### Calculated change in volume per atom and substitution energy of point defects in crystals that contain silicon

We have now completed HSE06 calculations in the unnamed code for 11 point defects in crystals that contain silicon, and the table below gives the resulting change in volume per atom and substitution energy for each of them.

```
crystal     crystal structure                      defect  change in volume (%)  substitution energy (eV)
Ta5Si3                 I4/mcm  In-doped, cell of 32 atoms                   1.7                     2.012
Sc5Si3               P6_3/mcm  Hf-doped, cell of 48 atoms                  −0.2                     0.291
TaSi4C5                  P3m1  Sb-doped, cell of 40 atoms                   0.4                     3.316
Mg2Si            antifluorite  Sn-doped, cell of 48 atoms                   1.3                     0.019
WSi2                   I4/mmm  Bi-doped, cell of 48 atoms                   2.0                     4.560
WMoSi2Ge2                Amm2  Zr-doped, cell of 36 atoms                   1.6                     0.063
Ni3Si              Cu3Au type  Sb-doped, cell of 32 atoms                   2.5                     1.141
SiC               zinc blende  Mg-doped, cell of 54 atoms                   1.3                     4.984
CoSi2                fluorite  Nb-doped, cell of 24 atoms                   2.9                     0.626
NiSi2                fluorite  In-doped, cell of 48 atoms                   4.6                     5.305
Zr3SiGe2N8               Imm2  In-doped, cell of 28 atoms                   0.6                     5.985
```

The highest substitution energy in the table belongs to In-doped Zr3SiGe2N8 (5.985 eV), and the lowest to Sn-doped Mg2Si (0.019 eV). As far as this table shows, the substitution energy and the change in volume per atom vary independently of each other. All defects considered here are neutral, with energies given for atoms exchanged with the pure elements.